### Density, mean nearest-neighbour distance and band gap of crystals of three elements

For 10 crystals of three elements I computed the density, mean nearest-neighbour distance and band gap using SCAN+rVV10 as implemented in VASP 6.6.1. The values are collected below.

```
crystal  structure  density (g/cm³)  mean nearest-neighbour distance (Å)  band gap (eV)
LaInO3        R-3c              7.2                                 2.18           3.60
Bi2TeO2     I4/mmm              9.6                                 2.56           0.00
AlAgSe2       R-3m              5.3                                 2.47           1.31
MgSiO3        Cmcm              4.1                                 1.84           6.04
CaHF         P-43m              2.5                                 2.34           4.09
Mo3As2P      P-62c              8.5                                 2.49           0.00
TiMoSi4     P4/mmm              5.2                                 2.61           0.00
CaHF        P4_222              2.5                                 2.34           3.73
TiSnO4       I-4m2              5.1                                 1.98           2.79
YAuO2         R-3m              8.1                                 2.07           2.77
```

There is a tendency for the mean nearest-neighbour distance to be smaller in crystals whose band gap is larger, but it does not hold for every pair. An exception I find is CaHF (P-43m), whose band gap (4.09 eV) is larger than that of TiSnO4 (2.79 eV) while its mean nearest-neighbour distance (2.34 Å) is larger than that of TiSnO4 (1.98 Å). The largest mean nearest-neighbour distance here belongs to TiMoSi4, at 2.61 Å. At the other end is MgSiO3, with 1.84 Å.